# Computed net spin moment per atom and density of states near the Fermi level for films that contain zirconium

For 9 films that contain zirconium, we calculate the net spin moment per atom and density of states near the Fermi level with PBEsol, running the calculations in Quantum ESPRESSO 7.5, and collect the results in the table below.

| crystal | crystal structure | film | net moment per atom (μB) | DOS within 0.2 eV of the Fermi level (states/eV per atom) |
|---|---|---|---|---|
| ZrTiCu(001) | – | 11 Å, Ti at the surface | 0.53 | 1.030 |
| ZrCrCN(11-20) | P3m1 | 6.0 Å | 0.04 | 0.672 |
| ZrTiCo(001) | – | 10 Å, Zr at the surface | 0.53 | 1.120 |
| Zr2Ti2CrN5(010) | Immm | 4.4 Å | 0.24 | 0.471 |
| Zr2MoN3(10-10) | – | 8 Å, Mo at the surface | 0.11 | 0.553 |
| ZrTiCoSi2(100) | I-4m2 | 7.5 Å | 0.15 | 0.745 |
| Zr2VN3(010) | Immm | 8.9 Å | 0.00 | 0.545 |
| Zr2VCN2(010) | Imm2 | 6.7 Å | 0.07 | 0.313 |
| ZrHfCu(001) | – | 11 Å, Hf at the surface | 0.30 | 1.349 |

Among the crystals, 5 contain nitrogen. Their mean net spin moment per atom is 0.09 μB, against 0.38 μB for all the others. Where the density of states near the Fermi level is higher, the net spin moment per atom tends to be larger too. Compare ZrCrCN(11-20) with Zr2Ti2CrN5(010). The density of states near the Fermi level is higher for ZrCrCN(11-20), 0.672 states/eV per atom against 0.471 states/eV per atom, and still the net spin moment per atom of ZrCrCN(11-20) is smaller: 0.04 μB against 0.24 μB. Zr2VN3(010) and Zr2VCN2(010) break the pattern too. Zr2VN3(010) has the higher density of states near the Fermi level, 0.545 states/eV per atom against 0.313 states/eV per atom, yet its net spin moment per atom of 0.00 μB is smaller than the 0.07 μB of Zr2VCN2(010).